Calculated defect formation energy and outward shift of the neighbours of indium vacancies

For 11 indium vacancies, the table gives the defect formation energy and outward shift of the neighbours. These are calculated values, obtained with SevenNet-l3i5+D3(BJ) in SevenNet 0.13.0.

| crystal | crystal structure | defect | defect formation energy (eV) | mean outward shift of neighbours (Å) |
|---|---|---|---|---|
| In5Sb3As2 | R3m | In vacancy (site 4 of 5), cell of 29 atoms | 1.06 | −0.4 |
| Ga4In2SbAs5 | P3m1 | In vacancy (next to 4 As), cell of 35 atoms | 1.48 | −0.4 |
| GaInSe2 | P-6m2 | In vacancy, cell of 31 atoms | 1.70 | −0.8 |
| GaIn3Te2Se2 | P3m1 | In vacancy (site 1 of 3), cell of 31 atoms | 1.73 | −0.8 |
| Ga2In4As3P3 | Cm | In vacancy (site 4 of 4), cell of 23 atoms | 2.29 | −0.3 |
| GaIn5Sb2P4 | C222 | In vacancy (site 3 of 3), cell of 23 atoms | 2.91 | −0.2 |
| Sc2Al2InN5 | R3m | In vacancy, cell of 39 atoms | 2.96 | 0.1 |
| AlIn3P4 | P-43m | In vacancy, cell of 31 atoms | 3.30 | −0.3 |
| YScInN3 | Pmmm | In vacancy (site 2 of 2), cell of 23 atoms | 4.89 | 0.1 |
| AlGaInN3 | P3m1 | In vacancy (site 2 of 2), cell of 35 atoms | 5.51 | 0.0 |
| InHO2 | Pmn2_1 | In vacancy, cell of 31 atoms | 9.25 | 0.2 |

On the whole, a higher defect formation energy goes with a larger outward shift of the neighbours, but not in every case. One exception is the In vacancy in GaInSe2, with a defect formation energy of 1.70 eV and an outward shift of the neighbours of −0.8 Å, compared with the In vacancy in In5Sb3As2, with a defect formation energy of 1.06 eV and an outward shift of the neighbours of −0.4 Å. Its defect formation energy is higher, but its outward shift of the neighbours is smaller. Comparing the In vacancy in GaIn3Te2Se2 with the In vacancy in Ga4In2SbAs5 gives a further exception. The defect formation energy is higher for the In vacancy in GaIn3Te2Se2 (1.73 eV against 1.48 eV), but the outward shift of the neighbours of the In vacancy in GaIn3Te2Se2 is smaller (−0.8 Å against −0.4 Å). Of all the crystals listed, the In vacancy in InHO2 has the highest defect formation energy (9.25 eV) and the In vacancy in In5Sb3As2 the lowest (1.06 eV). The 3 crystals that contain arsenic have a mean defect formation energy of 1.61 eV, and the others one of 4.03 eV. For the defect energies, the defects are neutral and atoms are exchanged with the pure elements.